For 11 crystals that contain rhodium I calculated maximum atomic spin moments with LDA. The runs were done in SIESTA 5.4.2, and the results are in the table. The mean atomic mass is not a calculated result. It follows directly from the formula.

| crystal | structure | mean atomic mass (u) | max. spin moment of an atom (μB) |
|---|---|---|---|
| MnRh | CsCl type | 78.9 | 3.248 |
| FeCoPtRh | Pmmm | 103.2 | 2.719 |
| CoCuRhIr | P3m1 | 104.4 | 1.601 |
| Co5Rh | C2/m | 66.3 | 1.569 |
| Co2RhRu | P3m1 | 80.5 | 1.470 |
| NiRh2 | P-3m1 | 88.2 | 0.237 |
| Co3Rh3W2 | Amm2 | 106.7 | 0.009 |
| Ca2RhO4 | Cmce | 35.3 | 0.000 |
| AuRh | P4/mmm | 149.9 | 0.000 |
| Sr2RhO4 | I4/mmm | 48.9 | 0.000 |
| AuRh3 | Cu3Au type | 126.4 | 0.000 |

Knowing the mean atomic mass of a crystal here tells you little about its maximum atomic spin moment.